Films that contain gallium and their work function and density of states near the Fermi level

The calculations cover 7 films that contain gallium. They were run with PBEsol in SIESTA 5.4.2. The table collects the resulting work function and density of states near the Fermi level. Before these calculations, all structures had been relaxed with r2SCAN.

```json
[
  {"crystal": "GaFe(110)", "crystal structure": "CsCl type", "film": "8.1 Å", "work function (eV)": 4.453, "DOS within 0.2 eV of the Fermi level (states/eV per atom)": 0.787},
  {"crystal": "AlGa8Ni6(10-11)", "crystal structure": "R-3", "film": "11.1 Å", "work function (eV)": 4.442, "DOS within 0.2 eV of the Fermi level (states/eV per atom)": 0.432},
  {"crystal": "GaFe3(311)", "crystal structure": "Cu3Au type", "film": "4.3 Å", "work function (eV)": 4.373, "DOS within 0.2 eV of the Fermi level (states/eV per atom)": 0.866},
  {"crystal": "ZnGaAu(10-10)", "crystal structure": "P-62m", "film": "6.3 Å", "work function (eV)": 4.129, "DOS within 0.2 eV of the Fermi level (states/eV per atom)": 0.389},
  {"crystal": "LuGa3(111)", "crystal structure": "Cu3Au type", "film": "12.0 Å", "work function (eV)": 3.974, "DOS within 0.2 eV of the Fermi level (states/eV per atom)": 0.355},
  {"crystal": "TiGaNi(10-10)", "crystal structure": "P-62m", "film": "11.6 Å", "work function (eV)": 3.953, "DOS within 0.2 eV of the Fermi level (states/eV per atom)": 0.832},
  {"crystal": "YGaPt(10-10)", "crystal structure": "P-62m", "film": "18.9 Å", "work function (eV)": 2.931, "DOS within 0.2 eV of the Fermi level (states/eV per atom)": 0.677}
]
```

Compare the work function with the density of states near the Fermi level. No clear pattern connects the two in this table.